Crystals of space group R3: band gap on the k-point mesh, volume per atom and formation energy

Using VASP 6.6.1 with PBE+U, we calculated the band gap on the k-point mesh, volume per atom and formation energy for 16 crystals of space group R3. The table shows what came out. Gaps under 0.1 eV are given as zero.

```
crystal	gap on the k-point mesh (eV)	volume per atom (Å³)	formation energy (eV/atom)
Gd14Sn3As12	0.00	25.4	-1.003
Eu14Ga3As9P3	0.00	27.8	-1.035
Cr2AuBiO6	0.29	12.2	-1.538
Mn2InBiO6	0.52	12.4	-1.862
V2PdO6	0.71	12.8	-1.736
Ba2EuGd4O9	1.47	17.7	-3.496
VFe3O6	1.65	10.5	-1.917
Cr2InBiO6	1.78	12.1	-2.033
K2MnSi3O9	1.82	14.4	-2.787
TiCdFe2O6	2.31	11.2	-2.160
AlCo3B6O15	2.56	10.0	-2.409
Cr3InO6	2.57	11.0	-2.232
Mg3Mn3B4O12	2.91	11.5	-2.701
Co3PO4F3	3.15	15.3	-2.077
KFeP3O9	3.72	16.1	-2.582
Ni3PO4F3	3.84	14.8	-2.008
```

Eu14Ga3As9P3 has the largest volume per atom here, 27.8 Å³, while AlCo3B6O15 has the smallest volume per atom, 10.0 Å³. We see no clear link between the band gap on the k-point mesh and the volume per atom among these crystals.